### A table of crystals of space group P6_3mc that contain oxygen with their band gap, density and mean nearest-neighbour distance

This table holds calculated band gap, density and mean nearest-neighbour distance for 14 crystals of space group P6_3mc that contain oxygen. The method was PBEsol, run in VASP 6.6.1. Bear in mind that the mean atomic mass is not a computed value. The formula fixes it.

| crystal | band gap (eV) | density (g/cm³) | mean atomic mass (u) | mean nearest-neighbour distance (Å) |
|---|---|---|---|---|
| TiSiO4 | 4.1 | 1.88 | 23.3 | 1.66 |
| AlNO4 | 4.6 | 1.98 | 17.5 | 1.40 |
| Li2SO | 0.0 | 2.13 | 15.5 | 2.02 |
| ZrSiO4 | 5.0 | 2.17 | 30.6 | 1.68 |
| TiGeO4 | 4.4 | 2.26 | 30.7 | 1.75 |
| HfSiO4 | 4.9 | 3.26 | 45.1 | 1.68 |
| Mg2Ti3O8 | 2.8 | 3.77 | 24.6 | 1.95 |
| CdHClO | 2.4 | 4.61 | 41.2 | 1.73 |
| LiCoO2 | 1.0 | 5.10 | 24.5 | 1.94 |
| BaMnO3 | 0.0 | 5.89 | 48.1 | 2.09 |
| MgCd4O5 | 0.0 | 5.95 | 55.4 | 2.13 |
| CdCo2O3 | 0.0 | 6.13 | 46.4 | 1.96 |
| BaNiO3 | 1.0 | 6.26 | 48.8 | 2.06 |
| HgO | 0.0 | 10.26 | 108.3 | 2.23 |

- Crystals with a larger mean nearest-neighbour distance tend to have a smaller band gap. The rule is not strict.
- Compare ZrSiO4 and AlNO4. ZrSiO4 has the larger mean nearest-neighbour distance, 1.68 Å against 1.40 Å. But its band gap, 5.0 eV, is larger than the 4.6 eV of AlNO4.
- With 1.95 Å and 1.96 Å, Mg2Ti3O8 and CdCo2O3 are nearly level in mean nearest-neighbour distance. In band gap they differ clearly: 2.8 eV against 0.0 eV.